Calculated ionisation energy, electron affinity and minimum direct gap of films that contain lead

Listed here are 8 films that contain lead together with their ionisation energy, electron affinity and minimum direct gap. All values were obtained from HSE06 calculations carried out in VASP 6.6.1. The crystal structures were relaxed beforehand with PBE.

```
crystal          crystal structure                     film  ionisation energy (eV)  electron affinity (eV)  minimum direct gap (eV)
YPb2BiP2S2(110)                  –  12 Å, Bi at the surface                   3.771                   3.587                     0.45
PbS(10-10)                  P6_3mc                    3.6 Å                   4.591                   3.164                     1.43
SnPb4Te4Se(100)               Imm2                    9.1 Å                   4.849                   3.684                     1.23
Pb5Te2Se3(100)                C2/m                    6.5 Å                   4.925                   4.114                     1.00
Pb3SeS2(100)                  C2/m                   12.9 Å                   4.995                   3.416                     1.58
Pb5TeS4(010)                  C2/m                    8.6 Å                   5.148                   3.259                     1.94
Sn2Pb3S5(010)                 C2/m                    4.2 Å                   5.290                   3.026                     2.38
MgSnPb4S6(110)                P2/m                    7.2 Å                   5.469                   3.463                     2.14
```

- Crystals with a larger minimum direct gap generally have a higher ionisation energy as well.
- Against this tendency, the ionisation energy of PbS(10-10) is lower than that of Pb5Te2Se3(100), 4.591 eV as opposed to 4.925 eV, even though PbS(10-10) has the larger minimum direct gap of the two (1.43 eV as opposed to 1.00 eV).
- Among these crystals, MgSnPb4S6(110) shows the highest ionisation energy (5.469 eV), while YPb2BiP2S2(110) shows the lowest (3.771 eV).
- Separating the 3 crystals that contain tin from the rest gives mean ionisation energy values of 5.203 eV and 4.686 eV respectively.